The degree of spin polarisation near the Fermi level and density of crystals that contain indium

We computed the degree of spin polarisation near the Fermi level and density of 10 crystals that contain indium at the PBEsol level in VASP, and the table gathers the values. The mean atomic mass in the table is not a calculated quantity. It follows directly from the chemical formula.

| crystal | structure | mean atomic mass (u) | degree of spin polarisation (%) | density (g/cm³) |
|---|---|---|---|---|
| InCo4Bi | P-6m2 | 93.3 | 61 | 11.08 |
| TmInFe2 | Heusler | 98.9 | 75 | 10.08 |
| InCoNi2Bi | P3m1 | 100.0 | 64 | 9.72 |
| InCo | R-3m | 86.9 | 58 | 9.31 |
| GdIn5Rh | P4/mmm | 119.2 | 29 | 8.84 |
| PrIn5Rh | P4/mmm | 116.8 | 66 | 8.52 |
| AlInFe4B4 | Cmmm | 40.8 | 12 | 7.09 |
| VIn3O6 | R3 | 49.1 | 96 | 6.78 |
| NdInSO | P4/nmm | 76.8 | 91 | 6.51 |
| ScCrInC | P-6m2 | 55.9 | 37 | 6.28 |

The density and the degree of spin polarisation near the Fermi level vary largely independently of each other across the table. Of all the entries, VIn3O6 reaches the highest degree of spin polarisation near the Fermi level (96 %), while AlInFe4B4 has the lowest degree of spin polarisation near the Fermi level (12 %).